This table reports calculated surface energy and mean nearest-neighbour distance for 10 films with (11-20) faces. The calculations were made with EAM in LAMMPS.

| crystal | crystal structure | film | surface energy (J/m²) | mean nearest-neighbour distance (Å) |
|---|---|---|---|---|
| Al3Cu2(11-20) | P-3m1 | 8.2 Å | 1.10 | 2.436 |
| NiPd(11-20) | R-3m | 5.3 Å | 1.77 | 2.517 |
| TiCu(11-20) | WC type | 6.8 Å | 1.67 | 2.659 |
| TiAl(11-20) | WC type | 8.6 Å | 1.26 | 2.770 |
| Al2Cu(11-20) | CdI2 type | 7.1 Å | 1.26 | 2.533 |
| Ni6Pt(11-20) | R-3m | 6.4 Å | 2.16 | 2.473 |
| Al3Cu(11-20) | R-3m | 4.3 Å | 1.23 | 2.581 |
| FeCoPt(11-20) | P3m1 | 4.0 Å | 2.61 | 2.490 |
| Re(11-20) | hcp | 9.6 Å | 2.94 | 2.692 |
| Cu(11-20) | hcp | 5.1 Å | 2.11 | 2.514 |

Among these crystals, the surface energy reaches its maximum of 2.94 J/m² for Re(11-20) and its minimum of 1.10 J/m² for Al3Cu2(11-20). Across this set, the mean nearest-neighbour distance gives no reliable indication of the surface energy. Taking the 4 crystals that contain aluminium as a group, I obtain a mean surface energy of 1.21 J/m², against 2.21 J/m² for all other entries.